Mean nearest-neighbour distance, formation energy and density calculated for crystals of space group P2_13

We calculated the mean nearest-neighbour distance, formation energy and density of 15 crystals of space group P2_13 with PBEsol, using VASP, and collect the results in the table below. The column for the mean atomic mass contains values derived from the chemical formulae, not from the calculations.

```
crystal  mean nearest-neighbour distance (Å)  mean atomic mass (u)  formation energy (eV/atom)  density (g/cm³)
ZrSb                                  2.9193                 106.5                      -0.800            7.995
BaPtBi                                2.8920                 180.5                      -0.666            9.491
BaPtPb                                2.8774                 179.9                      -0.605            9.572
PdSbTe                                2.6960                 118.6                      -0.401            8.486
MgPt                                  2.6340                 109.7                      -0.665           11.467
PdGe                                  2.6280                  89.5                      -0.396            9.654
TiGe                                  2.6088                  60.2                      -0.531            6.291
CuGe                                  2.5880                  68.1                       0.171            7.774
NiGe                                  2.4358                  65.7                      -0.238            8.622
MoSi                                  2.4267                  62.0                      -0.429            7.273
LiPt                                  2.3970                 101.0                      -0.308           12.943
AlNi                                  2.3916                  42.8                      -0.650            5.935
AlCo                                  2.3607                  43.0                      -0.448            6.076
PdSeS                                 2.3304                  72.5                      -0.281            6.667
Hg3PIO4                               1.9533                  91.5                      -1.123            8.807
```

For the majority of entries, a crystal whose mean atomic mass is higher than that of another also has a higher density. This trend is not without exceptions. PdSbTe has a higher mean atomic mass than PdGe (118.6 u against 89.5 u), yet its density is lower (8.486 g/cm³ against 9.654 g/cm³).

PdSbTe has the heavier atoms, yet it is less dense than PdGe. The reason is the volume per atom, 23.21 Å³ for PdSbTe and 15.40 Å³ for PdGe, which rises by more than the mass does, and density is simply the mean atomic mass divided by this volume. Another deviation is found when BaPtBi is compared with LiPt. The higher mean atomic mass belongs to BaPtBi (180.5 u, compared with 101.0 u for LiPt), but the density of BaPtBi, 9.491 g/cm³, is lower than that of LiPt, 12.943 g/cm³. Although the atoms in BaPtBi are heavier than those in LiPt, each occupies more space, 31.58 Å³ compared with 12.96 Å³. Density being mean atomic mass over volume per atom, this larger volume is what makes BaPtBi the less dense crystal. The density ranges from 5.935 g/cm³ for AlNi to 12.943 g/cm³ for LiPt. Averaged over the 4 crystals that contain platinum, the density is 10.868 g/cm³, against 7.598 g/cm³ for the others.